**Project table of crystals of space group P2_1/c with band gaps**

For this entry we calculated the band gaps of 13 crystals of space group P2_1/c, using revTPSS as implemented in VASP. Keep in mind that the geometries were taken from an r2SCAN relaxation done beforehand. No calculation is needed for the mean atomic mass: it follows from the chemical formula.

```
crystal  mean atomic mass (u)  band gap (eV)
Y2Si2O7                  31.5          5.149
ZrHfO4                   55.6          3.825
ZrO2                     41.1          3.725
TiO2                     26.6          2.332
Na3BN2                   18.0          1.831
KSb                      80.4          0.799
HgP4                     64.9          0.725
CsSb                    127.3          0.701
NaSb                     72.4          0.511
CdP4                     47.3          0.464
ZnCuS4                   42.9          0.000
ZnNiS4                   42.1          0.000
VO2                      27.6          0.000
```

Do not look for a trend between the band gap and the mean atomic mass here, because the table does not show one. If we take only the 5 crystals that contain oxygen, the band gap averages 3.006 eV. Over the remaining crystals it averages 0.629 eV.